We report here the distance to the site's neighbours and change in volume per atom of 16 arsenic-doped crystals. Each value comes from a PET-OMat-S+D3(BJ) calculation run in UPET 0.3.1.

| crystal | crystal structure | defect | mean distance to neighbours (Å) | change in volume (%) |
|---|---|---|---|---|
| Sb4Te3Se3 | Pm | As-doped, cell of 40 atoms | 2.9691 | -1.432 |
| ZrSnSe2S2 | Pm | As-doped, cell of 24 atoms | 2.7633 | -1.167 |
| Hf5Se2S8 | P-3m1 | As-doped, cell of 45 atoms | 2.6854 | -0.305 |
| ZrHfSnSe6 | P3m1 | As-doped, cell of 36 atoms | 2.6561 | -0.529 |
| HfSnSeS3 | P3m1 | As-doped, cell of 24 atoms | 2.6500 | -0.262 |
| Hf3Se5S | P3m1 | As-doped, cell of 36 atoms | 2.6457 | -0.250 |
| In4TeSe2S | P3m1 | As-doped, cell of 32 atoms | 2.6205 | -0.109 |
| In4TeSeS2 | P3m1 | As-doped, −1.5% biaxial strain in the (0001) plane, cell of 32 atoms | 2.5930 | -0.955 |
| GaInSb2 | P1 | As-doped, cell of 36 atoms | 2.5915 | -1.183 |
| W3MoSe8 | Pmm2 | As-doped, cell of 24 atoms | 2.5649 | -0.253 |
| WMoS4 | Cm | As-doped, cell of 36 atoms | 2.5618 | -0.079 |
| Ga4SnSb2Se | I-42m | As-doped, cell of 40 atoms | 2.4923 | -1.149 |
| GaTlTeSe | P-6m2 | As-doped, cell of 32 atoms | 2.4741 | -1.556 |
| Ga2TeSe | P6_3mc | As-doped, cell of 32 atoms | 2.4689 | -0.703 |
| Ga2SeS | P3m1 | As-doped, cell of 32 atoms | 2.4113 | -0.224 |
| SiSe2 | Ibam | As-doped, cell of 36 atoms | 2.3453 | -0.776 |

Comparing the change in volume per atom with the distance to the site's neighbours across the table reveals no consistent pattern. The largest distance to the site's neighbours in the table belongs to As-doped Sb4Te3Se3, at 2.9691 Å, and the smallest to As-doped SiSe2, at 2.3453 Å.